Data on volume per atom, formation energy and band gap for crystals that contain cadmium

Calculations with PBEsol+D3(BJ) in GPAW 26.7.0 give the volume per atom, formation energy and band gap of 10 crystals that contain cadmium, collected in the table. The mean atomic mass requires no calculation, as the formula determines it.

```
crystal	volume per atom (Å³)	mean atomic mass (u)	formation energy (eV/atom)	band gap (eV)
NaCdF3 (cubic perovskite)	16.2	38.48	-2.2027	2.38
Li2CdGeO4 (C2/m)	9.9	32.86	-1.7678	2.04
MgCdSe2 (P3m1)	26.2	73.66	-0.8254	1.39
CdPbS2 (R-3m)	21.7	95.93	-0.6410	0.61
In2CdSnP4 (I-42m)	24.4	73.08	-0.1082	0.60
ZnCdHgTe3 (P3m1)	30.8	126.86	-0.2058	0.24
In2CdSnAs2P2 (Fmm2)	25.7	84.07	-0.0911	0.17
CdSiN2 (R3m)	11.8	42.13	-0.2560	0.00
CdAg2Au (P-3m1)	16.7	131.28	-0.0494	0.00
LiCd (Fd-3m)	16.8	59.67	-0.2796	0.00
```

At the extremes of formation energy lie CdAg2Au, with −0.0494 eV/atom, and NaCdF3, with −2.2027 eV/atom. Crystals with a larger band gap tend to have a lower formation energy. The trend does not hold for In2CdSnP4 and LiCd. Although the band gap of In2CdSnP4 is larger (0.60 eV versus 0.00 eV), its formation energy, −0.1082 eV/atom, is higher than that of LiCd, −0.2796 eV/atom.